# Worked example: minimum direct gaps for crystals that contain oxygen

The minimum direct gaps of 19 crystals that contain oxygen are given below. These values come from calculations with HSE06+D3(BJ) in VASP. Before these calculations, all structures had been relaxed with PBEsol. The calculations do not produce the mean atomic mass. That value is fixed by the composition of each crystal.

| crystal | structure | minimum direct gap (eV) | mean atomic mass (u) |
|---|---|---|---|
| Li2O | antifluorite | 7.115 | 10 |
| Mg3ZnO4 | P4/mmm | 5.312 | 25 |
| Si2As3PO14 | P1 | 4.671 | 27 |
| MgZnO2 | R-3m | 4.050 | 30 |
| GeO2 | P3_221 | 5.393 | 35 |
| Ga2O3 | R-3c | 4.807 | 37 |
| KCuO | I4/mmm | 3.001 | 40 |
| CdAs2O6 | P-31m | 4.383 | 40 |
| MgSnO2 | P2_1/m | 3.105 | 44 |
| GaInO3 | R-3 | 3.606 | 47 |
| CdGeO3 | R-3c | 2.813 | 47 |
| Cu2O | Pn-3m | 2.097 | 48 |
| InCu7O4 | P2/m | 1.363 | 52 |
| ZnCdO2 | P3m1 | 1.465 | 52 |
| AlBiO3 | R3c | 4.283 | 57 |
| LaCuSO | P4/nmm | 2.873 | 63 |
| Cs3Rb5O4 | R3m | 1.544 | 74 |
| Cs3Rb5O4 | Cm | 1.479 | 74 |
| CuBiO2 | Pnma | 1.616 | 76 |

Of all the crystals, Li2O has the largest minimum direct gap, with 7.115 eV. At the other end stands InCu7O4, with 1.363 eV. There is a general trend between the minimum direct gap and the mean atomic mass. It is not strict, but a larger minimum direct gap mostly means a lower mean atomic mass. An exception to the trend: AlBiO3 has a larger minimum direct gap than CdGeO3 (4.283 eV against 2.813 eV), but a higher mean atomic mass (57 u against 47 u). Likewise, CuBiO2 does not follow the tendency when set beside InCu7O4. Its minimum direct gap of 1.616 eV is larger than the 1.363 eV of InCu7O4. Its mean atomic mass of 76 u is nevertheless higher than the 52 u of InCu7O4. Some crystals here contain copper, namely 5 of them. Their minimum direct gap averages 2.190 eV. The rest average 3.859 eV.